### Minimum optical phonon frequency and longitudinal speed of sound of crystals of space group P-3m1: calculated values

Listed below are 14 crystals of space group P-3m1 with their minimum optical phonon frequency and longitudinal speed of sound, calculated in UPET at the PET-OMAD-S level.

```json
[
  {"crystal": "Nb4AlRuC2", "min. optical phonon at Γ (cm⁻¹)": 33, "longitudinal speed of sound (km/s)": 6.4},
  {"crystal": "In2PdSi2", "min. optical phonon at Γ (cm⁻¹)": 45, "longitudinal speed of sound (km/s)": 3.7},
  {"crystal": "BaMg2Bi2", "min. optical phonon at Γ (cm⁻¹)": 51, "longitudinal speed of sound (km/s)": 3.1},
  {"crystal": "BaMg2Sb2", "min. optical phonon at Γ (cm⁻¹)": 70, "longitudinal speed of sound (km/s)": 3.9},
  {"crystal": "Ta4V6SiGe", "min. optical phonon at Γ (cm⁻¹)": 89, "longitudinal speed of sound (km/s)": 5.2},
  {"crystal": "Y3Mg2Al", "min. optical phonon at Γ (cm⁻¹)": 91, "longitudinal speed of sound (km/s)": 4.6},
  {"crystal": "BaMg2As2", "min. optical phonon at Γ (cm⁻¹)": 91, "longitudinal speed of sound (km/s)": 4.6},
  {"crystal": "Nb4W5", "min. optical phonon at Γ (cm⁻¹)": 96, "longitudinal speed of sound (km/s)": 4.7},
  {"crystal": "Al2CuRu3", "min. optical phonon at Γ (cm⁻¹)": 125, "longitudinal speed of sound (km/s)": 6.0},
  {"crystal": "Ca2MgS3", "min. optical phonon at Γ (cm⁻¹)": 127, "longitudinal speed of sound (km/s)": 6.6},
  {"crystal": "SrZn2N2", "min. optical phonon at Γ (cm⁻¹)": 131, "longitudinal speed of sound (km/s)": 6.1},
  {"crystal": "SrAl2C2", "min. optical phonon at Γ (cm⁻¹)": 142, "longitudinal speed of sound (km/s)": 7.8},
  {"crystal": "K2W3O9", "min. optical phonon at Γ (cm⁻¹)": 168, "longitudinal speed of sound (km/s)": 7.3},
  {"crystal": "Al3Ni2", "min. optical phonon at Γ (cm⁻¹)": 200, "longitudinal speed of sound (km/s)": 7.1}
]
```

SrAl2C2 shows the highest longitudinal speed of sound in the table, 7.8 km/s. The lowest longitudinal speed of sound, 3.1 km/s, belongs to BaMg2Bi2. Across the table, the minimum optical phonon frequency mostly increases with the longitudinal speed of sound. Nb4AlRuC2 and Y3Mg2Al depart from this tendency. The longitudinal speed of sound of Nb4AlRuC2 is higher (6.4 km/s against 4.6 km/s), but its minimum optical phonon frequency is lower (33 cm⁻¹ against 91 cm⁻¹).